Maximum zone-centre phonon frequency without LO shift and refractive index of crystals of space group P4/mmm that contain bromine

The table covers 7 crystals of space group P4/mmm that contain bromine. Their maximum zone-centre phonon frequency without LO shift and refractive index were not measured but calculated, using PBEsol as implemented in Quantum ESPRESSO 7.5.

| crystal | max. phonon at Γ, no LO shift (cm⁻¹) | long-wavelength refractive index |
|---|---|---|
| NaAgBr2 | 178.8 | 2.17 |
| K2BrCl | 144.9 | 1.68 |
| NaLiBr2 | 190.7 | 1.79 |
| Cs2BrCl | 94.0 | 1.76 |
| CsRbIBr | 84.8 | 1.65 |
| Rb2IBr | 96.0 | 1.79 |
| Cs2IBr | 79.2 | 1.83 |

The maximum zone-centre phonon frequency without LO shift ranged from 79.2 cm⁻¹ for Cs2IBr to 190.7 cm⁻¹ for NaLiBr2. The maximum zone-centre phonon frequency without LO shift and the refractive index showed no clear relation in this table. Of the crystals in the table, 3 contain caesium. Their mean maximum zone-centre phonon frequency without LO shift was 86.0 cm⁻¹, against 152.6 cm⁻¹ for the others.